VASP calculations at the AM05 level gave the gap between filled and empty levels and maximum atomic spin moment of the 7 point defects in crystals that contain gallium listed here. Before these calculations, each structure was relaxed with r2SCAN.

```json
[
  {"crystal": "GaSb", "crystal structure": "zinc blende", "defect": "Zr-doped, cell of 32 atoms", "gap between filled and empty levels (eV)": 0.00, "max. spin moment of an atom (μB)": 0.460},
  {"crystal": "Sr6AlGaN6", "crystal structure": "P-6", "defect": "Si-doped, cell of 28 atoms", "gap between filled and empty levels (eV)": 0.00, "max. spin moment of an atom (μB)": 0.180},
  {"crystal": "AgGaS2", "crystal structure": "I-42d", "defect": "25% Pt", "gap between filled and empty levels (eV)": 0.00, "max. spin moment of an atom (μB)": 0.426},
  {"crystal": "GaCuSe2", "crystal structure": "I-42d", "defect": "Nb-doped, cell of 40 atoms", "gap between filled and empty levels (eV)": 0.00, "max. spin moment of an atom (μB)": 1.228},
  {"crystal": "Ga2O3", "crystal structure": "R-3c", "defect": "4.17% N", "gap between filled and empty levels (eV)": 0.46, "max. spin moment of an atom (μB)": 0.503},
  {"crystal": "InGaZnO4", "crystal structure": "R3m", "defect": "Fe-doped, cell of 49 atoms", "gap between filled and empty levels (eV)": 0.50, "max. spin moment of an atom (μB)": 3.909},
  {"crystal": "AlGa2InO6", "crystal structure": "R3", "defect": "Al vacancy, cell of 39 atoms", "gap between filled and empty levels (eV)": 0.00, "max. spin moment of an atom (μB)": 0.403}
]
```

- The maximum atomic spin moment is largest for Fe-doped InGaZnO4 (3.909 μB) and smallest for Si-doped Sr6AlGaN6 (0.180 μB).
- As a rule, a larger gap between filled and empty levels goes with a larger maximum atomic spin moment in this table.
- One exception: Ga2O3 with 4.17% N has a larger gap between filled and empty levels than Nb-doped GaCuSe2 (0.46 eV against 0.00 eV), while its maximum atomic spin moment is smaller (0.503 μB against 1.228 μB).